**The substitution energy and density of states near the Fermi level of point defects in crystals that contain platinum**

What follows is a set of 9 point defects in crystals that contain platinum, with the substitution energy and density of states near the Fermi level of each worked out by calculation with PBEsol in the unnamed code.

| crystal | crystal structure | defect | substitution energy (eV) | DOS within 0.4 eV of the Fermi level (states/eV per atom) |
|---|---|---|---|---|
| Al6NiPt3 | P3m1 | Cu-doped, cell of 30 atoms | 1.847 | 0.21 |
| Co2PdPtSi4 | Pm | Au-doped, cell of 32 atoms | 1.710 | 0.27 |
| Zn3Al2Pt3 | Pm | Sn-doped, cell of 32 atoms | 1.692 | 0.29 |
| Pd2Pt2SiGe | Cm | Sb-doped, cell of 36 atoms | 1.676 | 0.29 |
| YPt2Ge2 | Cmme | Pb-doped, cell of 30 atoms | 1.412 | 0.50 |
| V3Pt | Pm-3n | W-doped, cell of 32 atoms | 0.649 | 1.23 |
| MnFeNi5Pt | Immm | Co-doped, cell of 32 atoms | 0.457 | 0.88 |
| MnNi9Pt2 | Cmmm | Cu-doped, cell of 24 atoms | 0.362 | 1.33 |
| Al2NiPt | I4/mmm | Pd-doped, cell of 32 atoms | 0.313 | 0.41 |

On the whole, crystals with a higher density of states near the Fermi level have a lower substitution energy, though the rule is not strict. One pair that breaks the pattern is W-doped V3Pt and Pd-doped Al2NiPt. Although W-doped V3Pt has a higher density of states near the Fermi level (1.23 states/eV per atom, compared with 0.41 states/eV per atom for Pd-doped Al2NiPt), its substitution energy is higher (0.649 eV, compared with 0.313 eV).

No crystal in the table has a density of states near the Fermi level above that of Cu-doped MnNi9Pt2, which comes to 1.33 states/eV per atom, and none falls below that of Cu-doped Al6NiPt3, at 0.21 states/eV per atom. If the table is split in two, the 3 crystals that contain aluminium average 0.30 states/eV per atom in density of states near the Fermi level, while the remaining ones average 0.75 states/eV per atom. Energies are quoted for neutral defects, with the pure elements serving as the source and sink of atoms.